Crystals of three elements: band gap and extinction coefficient at 193 nm

We calculated band gap and extinction coefficient at 193 nm for 6 crystals of three elements. The method was r2SCAN+rVV10. The program was VASP. The results are listed below. Before these calculations, all structures had been relaxed with HSE06.

```json
[
  {"crystal": "Mg2AsP7 (P1)", "band gap (eV)": 0.63, "extinction coefficient at 193 nm": 2.7},
  {"crystal": "MgAs2P2 (P2_1/c)", "band gap (eV)": 0.38, "extinction coefficient at 193 nm": 2.7},
  {"crystal": "Ca4H3F5 (P-43m)", "band gap (eV)": 5.28, "extinction coefficient at 193 nm": 0.3},
  {"crystal": "Ca4H7F (P-43m)", "band gap (eV)": 1.49, "extinction coefficient at 193 nm": 0.7},
  {"crystal": "MgAs3P (Pc)", "band gap (eV)": 0.34, "extinction coefficient at 193 nm": 2.6},
  {"crystal": "CaHF (half-Heusler)", "band gap (eV)": 5.07, "extinction coefficient at 193 nm": 0.7}
]
```

For the 3 crystals that contain calcium, the extinction coefficient at 193 nm averages 0.6. For all others it averages 2.7. Where the band gap is larger, the extinction coefficient at 193 nm is usually lower. Mg2AsP7 and MgAs3P run against this tendency. The band gap of Mg2AsP7 is larger, at 0.63 eV against 0.34 eV. Yet its extinction coefficient at 193 nm is higher, at 2.7 against 2.6.